Density, density of states near the Fermi level and maximum zone-centre phonon frequency without LO shift for a set of crystals that contain hafnium

For 15 crystals that contain hafnium, we calculated the density, density of states near the Fermi level and maximum zone-centre phonon frequency without LO shift with PBEsol, using Quantum ESPRESSO, and collect the results in the following table.

```
crystal            density (g/cm³)  DOS within 0.2 eV of the Fermi level (states/eV per atom)  max. phonon at Γ, no LO shift (cm⁻¹)
HfGaAu2 (Heusler)           15.240                                                       0.35                                 120.9
Hf2Hg (I4/mmm)              14.698                                                       0.79                                 156.9
Hf2Pd (I4/mmm)              13.652                                                       0.60                                 173.6
HfTaC2 (P-3m1)              13.060                                                       0.29                                 644.6
Hf2NbCN2 (I4mm)             11.947                                                       0.29                                 609.4
HfMoN (P3m1)                11.882                                                       0.30                                 576.6
HfNi2Sn (Heusler)           11.563                                                       0.52                                 177.1
HfGaNi2 (Heusler)           11.245                                                       0.70                                 196.8
ZrHfCN (P4/mmm)             10.206                                                       0.23                                 550.2
HfAlCu2 (Heusler)            9.584                                                       0.30                                 264.3
HfTiC2 (I4_1/amd)            9.325                                                       0.15                                 635.6
HfNi2Si2 (I4/mmm)            8.835                                                       0.52                                 519.5
ZrHfGe2 (P4/mmm)             8.810                                                       0.25                                 254.6
SrHfB2C2 (P-3m1)             8.479                                                       0.16                                 869.9
ZrHfTi2N4 (P4mm)             8.269                                                       0.38                                 634.2
```

The maximum zone-centre phonon frequency without LO shift ranges from 120.9 cm⁻¹ for HfGaAu2 to 869.9 cm⁻¹ for SrHfB2C2. Looking down the table, one sees that the maximum zone-centre phonon frequency without LO shift mostly runs opposite to the density of states near the Fermi level: crystals with a higher density of states near the Fermi level usually have a lower maximum zone-centre phonon frequency without LO shift. ZrHfTi2N4 is an exception to this trend: its density of states near the Fermi level is higher than that of ZrHfGe2 (0.38 states/eV per atom against 0.25 states/eV per atom), yet its maximum zone-centre phonon frequency without LO shift is higher (634.2 cm⁻¹ against 254.6 cm⁻¹). The 5 crystals that contain carbon have a mean maximum zone-centre phonon frequency without LO shift of 661.9 cm⁻¹, compared with 307.4 cm⁻¹ for the remaining crystals.